**Calculation of density of states near the Fermi level, elastic constant C11, Fermi velocity and mean nearest-neighbour distance for crystals that contain lanthanum**

The table lists the density of states near the Fermi level, elastic constant C11, Fermi velocity and mean nearest-neighbour distance of 7 crystals that contain lanthanum, as calculated with LDA in Quantum ESPRESSO 7.5.

| crystal | DOS within 0.2 eV of the Fermi level (states/eV per atom) | C11 (GPa) | mean Fermi velocity (×10⁵ m/s) | mean nearest-neighbour distance (Å) |
|---|---|---|---|---|
| LaCd (CsCl type) | 1.25 | 63 | 3.5 | 3.305 |
| LaTl (CsCl type) | 0.97 | 67 | 2.7 | 3.356 |
| LaTe (rock salt) | 0.64 | 176 | 6.9 | 3.172 |
| LaIn (CsCl type) | 0.63 | 70 | 3.1 | 3.337 |
| LaSe (rock salt) | 0.58 | 211 | 7.1 | 2.989 |
| LaS (rock salt) | 0.52 | 237 | 7.5 | 2.884 |
| LaH2 (fluorite) | 0.31 | 95 | 5.2 | 2.407 |

The elastic constant C11 ranges from 63 GPa for LaCd to 237 GPa for LaS. A tendency is seen for the Fermi velocity to rise with the elastic constant C11: a higher elastic constant C11 mostly goes with a higher Fermi velocity. Against the trend, a higher elastic constant C11 is found for LaTl than for LaCd (67 GPa and 63 GPa), whereas the Fermi velocity of LaTl is lower: 2.7 ×10⁵ m/s, compared with 3.5 ×10⁵ m/s. A steady fall of the elastic constant C11 is found down the group in the series LaS 237 GPa, LaSe 211 GPa, LaTe 176 GPa. A mean elastic constant C11 of 208 GPa is found for the 3 crystals that have the rock-salt structure, compared with 74 GPa for the rest.